# Point defects in crystals that contain tellurium: maximum gap near the Fermi level and outward shift of the neighbours

The following table gives the maximum gap near the Fermi level and outward shift of the neighbours of 9 point defects in crystals that contain tellurium, as calculated with LDA in SIESTA.

```
crystal      crystal structure                                                       defect  max. gap near the Fermi level (eV)  mean outward shift of neighbours (Å)
MoTeSe                   P-6m2           Te-on-Mo antisite (next to 6 Se), cell of 24 atoms                                0.29                                 0.158
MgHgTe2                    R3m  Hg-on-Te antisite (next to 1 Hg and 3 Mg), cell of 28 atoms                                0.55                                −0.161
Mg3Cd3Te2S4                 Pm            Cd-on-Mg antisite (site 1 of 3), cell of 48 atoms                                1.03                                 0.043
Mo4TeSeS6                   Cm             Se-on-S antisite (site 4 of 6), cell of 24 atoms                                0.44                                 0.030
Ge2SnTe2Se                P3m1                   Ge vacancy (6-fold site), cell of 23 atoms                                0.43                                −0.006
Mo2TeSeS2                 P3m1            Te-on-Mo antisite (next to 6 S), cell of 24 atoms                                0.29                                 0.157
AsPTe3                       –                    Te-on-P antisite, sheet, cell of 30 atoms                                0.47                                 0.228
Cd5Te2SeS2                 R3m                    S vacancy (site 1 of 2), cell of 29 atoms                                0.26                                −0.238
MgZnCdTe3                 P3m1         Te vacancy (next to 1 Cd and 3 Zn), cell of 23 atoms                                1.26                                −0.098
```

The outward shift of the neighbours did not follow the maximum gap near the Fermi level in any recognizable way among these crystals. Averaged over the 3 crystals that contain cadmium, the outward shift of the neighbours was −0.098 Å, compared with 0.068 Å for the remaining crystals. Among these crystals, the S vacancy in Cd5Te2SeS2 had the smallest outward shift of the neighbours (−0.238 Å) and the Te-on-P antisite in AsPTe3 the largest (0.228 Å).